**Crystals that contain nitrogen: minimum direct gap, maximum zone-centre phonon frequency without LO shift, mean nearest-neighbour distance and minimum optical phonon frequency**

We look at 11 crystals that contain nitrogen. Their minimum direct gap, maximum zone-centre phonon frequency without LO shift, mean nearest-neighbour distance and minimum optical phonon frequency were calculated with PBEsol. The code was Quantum ESPRESSO.

| crystal | structure | minimum direct gap (eV) | max. phonon at Γ, no LO shift (cm⁻¹) | mean nearest-neighbour distance (Å) | min. optical phonon at Γ (cm⁻¹) |
|---|---|---|---|---|---|
| LiN3 | C2/m | 4.107 | 2234.94 | 1.426 | 115.05 |
| Al3BN4 | P-43m | 3.245 | 760.99 | 1.735 | 333.27 |
| Al3InN4 | Pm-3m | 3.216 | 729.32 | 2.125 | 185.82 |
| Al4N3F3 | C2 | 3.142 | 827.23 | 1.875 | 188.38 |
| YAl3N4 | Cm | 2.979 | 730.87 | 1.932 | 139.45 |
| GaAl3N4 | Pm-3m | 1.949 | 674.25 | 2.049 | 224.60 |
| Al2InN3 | I-4m2 | 1.704 | 716.28 | 1.947 | 155.61 |
| InSiCN | P3m1 | 1.548 | 805.34 | 1.895 | 156.32 |
| CaLiN | Pnma | 1.508 | 626.61 | 2.181 | 130.65 |
| B3P2N | Imm2 | 0.900 | 972.43 | 1.714 | 286.55 |
| SrCa2AsN | P4/mmm | 0.228 | 337.18 | 2.589 | 14.98 |

As a rule, a larger mean nearest-neighbour distance comes with a lower maximum zone-centre phonon frequency without LO shift. The rule is not strict. Compare Al3InN4 with GaAl3N4. Al3InN4 has the larger mean nearest-neighbour distance: 2.125 Å against 2.049 Å. Its maximum zone-centre phonon frequency without LO shift is higher, though: 729.32 cm⁻¹ against 674.25 cm⁻¹. SrCa2AsN has the largest mean nearest-neighbour distance, at 2.589 Å. LiN3 has the smallest, at 1.426 Å.